Lattice parameter a and density for a set of crystals of space group Pmm2 that contain arsenic

The table lists lattice parameter a and density for 8 crystals of space group Pmm2 that contain arsenic, calculated with SevenNet-0+D3(BJ) in SevenNet 0.13.0. The mean atomic mass is given by the formula rather than calculated.

```
crystal      a (Å)  mean atomic mass (u)  density (g/cm³)
In2SbAs       4.46                106.58             5.59
AlInSbAs      4.21                 84.62             4.92
Al2SbAs       4.15                 62.66             4.06
Ga2SbAs       4.15                 84.03             5.46
AlGaSbAs      4.13                 73.35             4.74
AlGaIn2AsP3   4.04                 61.77             4.40
Ga4SbAsP2     3.95                 67.19             4.98
B2SbAs        3.53                 54.58             5.75
```

The lattice parameter a ranges from 3.53 Å for B2SbAs to 4.46 Å for In2SbAs. Crystals with a larger lattice parameter a tend to have a higher mean atomic mass. An exception: Al2SbAs has a larger lattice parameter a than AlGaSbAs (4.15 Å against 4.13 Å), yet its mean atomic mass is lower (62.66 u against 73.35 u). Averaged over the 3 crystals that contain indium, the lattice parameter a is 4.24 Å, against 3.98 Å for the rest.